Below are 13 crystals of space group Pm that contain platinum with their mean nearest-neighbour distance, longitudinal speed of sound and Debye temperature, all computed at the EAM level using LAMMPS.

| crystal | mean nearest-neighbour distance (Å) | longitudinal speed of sound (km/s) | elastic Debye temperature (K) |
|---|---|---|---|
| Co2Ni8PdPt | 2.47 | 5.07 | 370.8 |
| Fe2Ni8PdPt | 2.47 | 4.92 | 359.1 |
| Fe4CoNi4Pt | 2.50 | 4.68 | 335.6 |
| Fe3CoNi6Pt2 | 2.49 | 4.67 | 327.2 |
| Fe3Co3Ni3Pd2Pt | 2.52 | 4.62 | 320.1 |
| Fe6Co2Ni3Pt | 2.50 | 4.56 | 309.7 |
| FeNi2Pt | 2.52 | 4.51 | 307.3 |
| CoNi2PdPt | 2.55 | 4.59 | 306.9 |
| Fe3Co3Ni3PdPt2 | 2.50 | 4.50 | 300.2 |
| Fe2Ni5Pd4Pt | 2.56 | 4.49 | 298.6 |
| FeCoNiPt | 2.50 | 4.34 | 289.8 |
| Fe3Pt5 | 2.58 | 4.13 | 265.1 |
| Fe7Ni3Pt4 | 2.51 | 4.13 | 262.4 |

Crystals with a higher Debye temperature tend to have a smaller mean nearest-neighbour distance. Fe3Co3Ni3Pd2Pt runs against this trend: its Debye temperature is higher than that of Fe3Co3Ni3PdPt2 (320.1 K against 300.2 K), yet its mean nearest-neighbour distance, at 2.52 Å, is larger than the 2.50 Å of Fe3Co3Ni3PdPt2.